## Summary of lattice parameter b, density, Young's modulus and volume per atom for crystals of space group P1 that contain tellurium

Calculated values of lattice parameter b, density, Young's modulus and volume per atom are given below for 16 crystals of space group P1 that contain tellurium. All were obtained with PET-OMAD-S in UPET 0.3.1.

| crystal | b (Å) | density (g/cm³) | Young's modulus (GPa) | volume per atom (Å³) |
|---|---|---|---|---|
| Zn2CdHg7Te10 | 9.080 | 7.32 | 36.47 | 33.1 |
| Mg2ZnCd2HgTe6 | 9.071 | 5.49 | 35.38 | 32.9 |
| Zn2Cd3Hg5Te10 | 9.067 | 6.90 | 37.55 | 33.1 |
| ZnCd3HgTe5 | 9.051 | 6.25 | 39.52 | 33.0 |
| Mg2ZnCdTe4 | 8.635 | 4.75 | 36.52 | 32.2 |
| Mg4Te2SeS | 8.222 | 3.38 | 34.73 | 28.5 |
| Zn2Cd3TeSeS3 | 8.204 | 5.21 | 55.62 | 24.6 |
| Zn4Cd6TeSe3S6 | 8.152 | 5.14 | 55.70 | 24.1 |
| Ge2SnPbBi4Te10 | 7.577 | 7.31 | 41.83 | 32.6 |
| GeSnBi2Te5 | 7.515 | 7.12 | 44.20 | 32.3 |
| Al2CdTe2Se2 | 7.173 | 4.86 | 46.88 | 28.3 |
| Sc2GeTe2Se2 | 6.874 | 5.36 | 71.47 | 25.5 |
| Te2Se7 | 6.679 | 5.84 | 53.67 | 25.5 |
| Pd4Te3Se4S | 6.286 | 7.69 | 61.75 | 20.8 |
| AlAgSiTe3Se | 5.995 | 5.26 | 47.15 | 28.2 |
| AlAgSiTeSe3 | 5.841 | 4.95 | 49.57 | 25.3 |

For Sc2GeTe2Se2, a Young's modulus of 71.47 GPa is obtained, the highest in the table. The lowest, 34.73 GPa, is obtained for Mg4Te2SeS. On the whole, the volume per atom is smaller where the Young's modulus is higher, although the tendency is not strict. An exception is seen for ZnCd3HgTe5 and Mg4Te2SeS: ZnCd3HgTe5 has the higher Young's modulus of the two (39.52 GPa against 34.73 GPa), yet its volume per atom is larger (33.0 Å³ against 28.5 Å³).